Crystals of three elements and their calculated mean nearest-neighbour distance and density

The mean nearest-neighbour distance and density of 13 crystals of three elements were calculated with MACE-MPA-0, using MACE 0.3.16, and are collected in the table. The mean atomic mass is not a result of the calculations but follows directly from the chemical formula.

```
crystal   structure  mean atomic mass (u)  mean nearest-neighbour distance (Å)  density (g/cm³)
CrSiO4         Cmmm                    24                                1.817              4.4
Li3TaO4      Pmn2_1                    33                                1.918              4.7
ZnCu3O4        Imm2                    40                                1.997              5.9
GeSnO4         P2_1                    43                                1.832              3.9
Al2PbO4        Ama2                    46                                1.851              5.2
TiMoS3       P2_1/m                    48                                2.406              4.7
TaNb3N4        Fmm2                    64                                2.223              9.8
Fe3Ni8Pt       C2/m                    69                                2.510              9.9
Ru4SiGe       P-6m2                    84                                2.499             10.2
Cd2PI          P3m1                    96                                2.642              4.9
CoAg2Sn          Pm                    98                                2.672              9.4
Si2Pb3C       I-4m2                   115                                2.522              7.4
TaPt2Mo        Pmm2                   167                                2.759             17.5
```

Among the entries, the largest mean nearest-neighbour distance belongs to TaPt2Mo, at 2.759 Å, and the smallest to CrSiO4, at 1.817 Å. Crystals with a larger mean nearest-neighbour distance tend to have a higher mean atomic mass. Li3TaO4 and GeSnO4 depart from this tendency. Li3TaO4 has the larger mean nearest-neighbour distance (1.918 Å against 1.832 Å), yet its mean atomic mass (33 u) is lower than that of GeSnO4 (43 u).